Here are the calculated effective electron mass and effective hole mass for 10 crystals of space group Amm2 that contain oxygen, obtained with PBE in CP2K. Before these calculations, the structures were relaxed with r2SCAN, a different method. For completeness: the mean atomic mass is derived from the formula alone.

```
crystal,electron mass (mₑ),hole mass (mₑ),mean atomic mass (u)
ZrHfGe2O6,0.57,0.82,51.1
Ba2TiPbO6,0.50,1.24,62.6
Sr2TiPbO6,0.50,1.30,52.6
CaHf2SnO6,0.86,1.56,61.2
BaCaTi2O6,0.67,1.23,36.9
BaTi2SnO6,0.93,2.54,44.8
Hf2SnPbO6,0.34,0.57,77.9
Sr2NbBiO6,2.70,1.50,57.3
ZrSiGe2O6,0.48,0.89,36.1
NaLaHf2O6,0.58,1.38,61.5
```

As a tendency, a larger effective electron mass goes with a larger effective hole mass. An exception is BaCaTi2O6: its effective electron mass is larger than that of Sr2TiPbO6 (0.67 mₑ against 0.50 mₑ), yet its effective hole mass is smaller (1.23 mₑ against 1.30 mₑ). For the 3 crystals that contain barium, the effective hole mass averages 1.67 mₑ. The remaining crystals average 1.15 mₑ. The effective hole mass is largest for BaTi2SnO6 (2.54 mₑ) and smallest for Hf2SnPbO6 (0.57 mₑ).